The 10 crystals of two elements considered here were each calculated with r2SCAN, using VASP 6.6.1, and their density and density of states near the Fermi level are collected in the table.

```
crystal     structure  density (g/cm³)  DOS within 0.2 eV of the Fermi level (states/eV per atom)
FeB4             Pnnm             4.62                                                      0.307
CoPd3            C2/c            10.98                                                      0.713
Co3Mo      Cu3Au type            10.01                                                      0.508
OsO3        ReO3 type             7.52                                                      0.382
TaC       zinc blende            11.46                                                      0.319
NbAg3      Cu3Au type             9.68                                                      2.005
NiAg9           P-6m2            10.24                                                      0.397
SnSb        CsCl type             7.41                                                      0.562
TaRu2          P6_422            13.88                                                      1.161
Ir2P     antifluorite            16.08                                                      0.268
```

Taken across the table, density of states near the Fermi level and density vary without any evident pattern between them. Among the crystals in the table, NbAg3 has the highest density of states near the Fermi level, at 2.005 states/eV per atom, and Ir2P has the lowest density of states near the Fermi level, at 0.268 states/eV per atom.